## Results for films that contain antimony: ionisation energy, mean nearest-neighbour distance and electron affinity

For 7 films that contain antimony, ionisation energy, mean nearest-neighbour distance and electron affinity were calculated with PBE in GPAW and are tabulated below.

| crystal | crystal structure | film | ionisation energy (eV) | mean nearest-neighbour distance (Å) | electron affinity (eV) |
|---|---|---|---|---|---|
| InAlSb2(11-20) | P3m1 | 4.5 Å | 5.19 | 2.69 | 3.700 |
| AuSbTe2(11-20) | R3m | 4.1 Å | 3.98 | 2.70 | 3.873 |
| AlGa2Sb3(100) | I-4m2 | 8.8 Å | 4.67 | 2.68 | 4.032 |
| AlInBiSb(11-20) | R3m | 6.9 Å | 4.54 | 2.75 | 4.444 |
| GaIn2Sb2As(010) | Imm2 | 20.2 Å | 4.54 | 2.66 | 4.491 |
| CuSbSe2(010) | Pnma | 8.1 Å | 4.91 | 2.44 | 4.534 |
| Al2GaSbAs2(100) | I-4m2 | 6.3 Å | 4.92 | 2.52 | 4.846 |

The mean nearest-neighbour distance spans from 2.44 Å for CuSbSe2(010) to 2.75 Å for AlInBiSb(11-20). Crystals whose mean nearest-neighbour distance is larger tend to have a smaller electron affinity. One case against the tendency is AlInBiSb(11-20) versus InAlSb2(11-20): mean nearest-neighbour distance 2.75 Å against 2.69 Å, but electron affinity 4.444 eV against 3.700 eV, so the electron affinity of AlInBiSb(11-20) is larger.